### Calculated elastic constant C13, bulk modulus and elastic constant C33, crystals of space group P-3m1

Runs in MACE with MACE-MPA-0 gave the elastic constant C13, bulk modulus and elastic constant C33 of the 10 crystals of space group P-3m1 listed in the table.

```
crystal      C13 (GPa)  bulk modulus (GPa)  C33 (GPa)
TiSiO4           86.22                 110        219
Ti2Co3Si4       119.34                 155        223
Zn3Te2Se         38.07                  55         91
Li2HfN2          65.54                 150        257
HfV2O6          209.07                 244        324
Pb6SeS5          38.32                  49         70
MoTe2O9         117.33                 159        239
Ti3Ta3Al2C4     108.01                 194        319
HfMoN2          211.06                 260        526
SrCd2P2          33.58                  57         85
```

Crystals with a higher elastic constant C33 mostly had a higher bulk modulus as well. Against this tendency, the bulk modulus of Zn3Te2Se (55 GPa) was lower than that of SrCd2P2 (57 GPa), even though Zn3Te2Se had the higher elastic constant C33 (91 GPa against 85 GPa).

The bulk modulus ranged from 49 GPa for Pb6SeS5 up to 260 GPa for HfMoN2. Averaged over the 3 crystals that contain hafnium, the bulk modulus was 218 GPa, against 111 GPa for the rest.